# Data on crystals of space group I-4: volume per atom, band gap and density

This table collects calculated volume per atom, band gap and density for 9 crystals of space group I-4, obtained with PBEsol as implemented in VASP. From the formula alone follows the mean atomic mass, so this column is not a calculated result.

| crystal | volume per atom (Å³) | band gap (eV) | density (g/cm³) | mean atomic mass (u) |
|---|---|---|---|---|
| SrCaScVO6 | 11.7 | 1.55 | 4.537 | 32.0 |
| Al2CuAgS4 | 19.3 | 1.65 | 3.799 | 44.2 |
| Al2CuAgSe4 | 22.7 | 0.92 | 4.956 | 67.7 |
| TlGe2BiN4 | 14.7 | 0.00 | 8.661 | 76.8 |
| ZrHfTiSiSe8 | 21.9 | 0.18 | 6.176 | 81.5 |
| GaCuHg2S4 | 21.6 | 0.00 | 6.373 | 82.8 |
| GaInCuAgSe4 | 24.2 | 0.00 | 5.757 | 84.0 |
| Al2CuAgTe4 | 28.4 | 1.06 | 5.384 | 92.0 |
| ZnBePb2As4 | 24.6 | 0.00 | 6.644 | 98.6 |

In general, a higher density goes with a smaller band gap in this table, though not in every case. For ZrHfTiSiSe8 and GaInCuAgSe4, the tendency is reversed. Although ZrHfTiSiSe8 has the higher density (6.176 g/cm³ against 5.757 g/cm³), its band gap of 0.18 eV is larger than that of GaInCuAgSe4, 0.00 eV.